Calculated maximum gap near the Fermi level, distance to the site's neighbours, change in volume per atom and substitution energy of oxygen-doped crystals

Here you find 7 oxygen-doped crystals with their maximum gap near the Fermi level, distance to the site's neighbours, change in volume per atom and substitution energy, all calculated with PBEsol using the unnamed code.

```
crystal     crystal structure                                                              defect  max. gap near the Fermi level (eV)  mean distance to neighbours (Å)  change in volume (%)  substitution energy (eV)
PH4F                   P6_3mc                                           O-doped, cell of 36 atoms                                 3.4                           0.9807                  0.86                      1.99
BC2N                   P222_1  O-doped, −0.8% biaxial strain in the (010) plane, cell of 32 atoms                                 0.8                           1.7121                  0.93                      1.28
InAlN2                     Cm                                           O-doped, cell of 36 atoms                                 0.9                           2.0753                  0.63                     -1.73
Hf3Ge3N8                 Imm2                                           O-doped, cell of 28 atoms                                 0.7                           2.1265                 -0.25                     -2.44
Sc3Ga2InN6                 Cm                                           O-doped, cell of 24 atoms                                 1.4                           2.2634                  0.05                     -2.28
ZnAg2SiS4                  Pc                                           O-doped, cell of 32 atoms                                 1.6                           2.2949                 -1.36                     -1.55
ScInN2                   P3m1                                           O-doped, cell of 36 atoms                                 1.1                           2.3407                  0.33                     -2.29
```

In most cases, the crystals whose distance to the site's neighbours is larger are those whose change in volume per atom is smaller. There are exceptions, such as O-doped ScInN2 and O-doped Hf3Ge3N8: O-doped ScInN2 has the larger distance to the site's neighbours (2.3407 Å against 2.1265 Å), yet its change in volume per atom is larger (0.33 % against -0.25 %). O-doped Sc3Ga2InN6 and O-doped ZnAg2SiS4 have nearly the same distance to the site's neighbours (2.2634 Å and 2.2949 Å) but clearly different changes in volume per atom (0.05 % and -1.36 %). For the defect energies, the defects are neutral and any atom added or removed is exchanged with its pure element.